## Computed surface energy and mean nearest-neighbour distance for films with (110) faces that contain oxygen

Take 10 films with (110) faces that contain oxygen. Their surface energy and mean nearest-neighbour distance, as listed below, were obtained from PET-OMAD-S calculations in UPET.

```
crystal        crystal structure    film  surface energy (J/m²)  mean nearest-neighbour distance (Å)
LiCuO(110)                I4/mmm   6.0 Å                    0.4                                1.863
AlPO4(110)                C222_1   5.1 Å                    0.6                                1.581
Lu2Si2O7(110)               C2/m  10.6 Å                    0.8                                1.734
NiO(110)               rock salt   4.3 Å                    0.9                                1.950
Zn2GeO4(110)               I-42d  10.1 Å                    0.9                                1.795
In2Ge2O7(110)               C2/m   5.3 Å                    1.0                                1.825
NbBO4(110)              I4_1/amd   6.7 Å                    1.4                                1.573
MgO(110)             zinc blende   9.6 Å                    1.4                                1.936
TaBO4(110)              I4_1/amd   8.8 Å                    1.7                                1.571
RuO2(110)                   Pa-3   5.1 Å                    2.0                                1.883
```

In the table, NiO(110) has the largest mean nearest-neighbour distance. That value is 1.950 Å. At the other end sits TaBO4(110), with 1.571 Å. Sorting by surface energy does not sort the mean nearest-neighbour distance. The two look unrelated in this set of crystals.